Calculated electron affinity, ionisation energy and minimum direct gap are given for 8 films with (11-20) faces. The calculations used PBEsol and were run in PySCF 2.15.1. The crystal structures had been relaxed with PBE before these calculations.

```json
[
  {"crystal": "Cd2SeS(11-20)", "crystal structure": "R3m", "film": "4.3 Å", "electron affinity (eV)": 3.8, "ionisation energy (eV)": 5.9, "minimum direct gap (eV)": 2.071},
  {"crystal": "Hg3TeSeS(11-20)", "crystal structure": "P3m1", "film": "8.9 Å", "electron affinity (eV)": 4.5, "ionisation energy (eV)": 5.2, "minimum direct gap (eV)": 0.713},
  {"crystal": "Al2SbAs(11-20)", "crystal structure": "R3m", "film": "10.6 Å", "electron affinity (eV)": 4.4, "ionisation energy (eV)": 4.9, "minimum direct gap (eV)": 0.986},
  {"crystal": "Pb3SeS2(11-20)", "crystal structure": "P-3m1", "film": "4.3 Å", "electron affinity (eV)": 3.2, "ionisation energy (eV)": 4.8, "minimum direct gap (eV)": 1.825},
  {"crystal": "AlIn4Sb3As2(11-20)", "crystal structure": "R3m", "film": "6.8 Å", "electron affinity (eV)": 4.6, "ionisation energy (eV)": 4.8, "minimum direct gap (eV)": 0.471},
  {"crystal": "Sn2Pb3Se3S2(11-20)", "crystal structure": "R-3m", "film": "4.3 Å", "electron affinity (eV)": 3.4, "ionisation energy (eV)": 4.8, "minimum direct gap (eV)": 1.391},
  {"crystal": "GeTe(11-20)", "crystal structure": "R3m", "film": "12.7 Å", "electron affinity (eV)": 4.1, "ionisation energy (eV)": 4.8, "minimum direct gap (eV)": 0.699},
  {"crystal": "Si3Sn(11-20)", "crystal structure": "R3m", "film": "6.1 Å, H-capped", "electron affinity (eV)": 3.3, "ionisation energy (eV)": 4.7, "minimum direct gap (eV)": 1.413}
]
```

- The electron affinity and the minimum direct gap broadly move in opposite directions: a larger electron affinity usually comes with a smaller minimum direct gap.
- A counterexample is Cd2SeS(11-20) against Si3Sn(11-20): its electron affinity is larger (3.8 eV against 3.3 eV), but its minimum direct gap of 2.071 eV is larger than the 1.413 eV of Si3Sn(11-20).
- The 4 crystals that contain sulfur have a mean minimum direct gap of 1.500 eV. For the others the mean is 0.892 eV.